**Crystals that contain silicon: volume per atom, shear modulus and transverse speed of sound**

For 9 crystals that contain silicon, the table reports the volume per atom, shear modulus and transverse speed of sound, computed at the SevenNet-0 level in SevenNet 0.13.0. Mean atomic masses are derived from the formulas and do not depend on the calculations.

```
crystal     structure  mean atomic mass (u)  volume per atom (Å³)  shear modulus (GPa)  transverse speed of sound (km/s)
Al4SiO8          C2/m                  20.3                  9.80                97.77                              5.33
HfSi3Ge2N8         C2                  37.1                 11.16                76.58                              3.72
TiTaSiC           R3m                  67.2                 13.42                70.72                              2.92
LiAlSiGeO6         C2                  23.1                 10.54                59.61                              4.05
Rh2SiGe        Pmc2_1                  76.6                 14.72                41.79                              2.20
HfTiW2Si4          Pm                  88.3                 15.05                38.76                              1.99
Ni3Si2Ge           Pm                  50.8                 12.27                32.79                              2.18
NbNiSi         P4_222                  59.9                 15.59                26.73                              2.05
CoPd3Si8        Pm-3m                  50.2                 15.55                19.50                              1.91
```

- Values of the shear modulus lie between 19.50 GPa, for CoPd3Si8, and 97.77 GPa, for Al4SiO8.
- A higher shear modulus goes, for most of the crystals, with a higher transverse speed of sound.
- One case that departs from this is HfSi3Ge2N8, whose shear modulus of 76.58 GPa exceeds the 59.61 GPa of LiAlSiGeO6, while its transverse speed of sound of 3.72 km/s is lower than the 4.05 km/s of LiAlSiGeO6.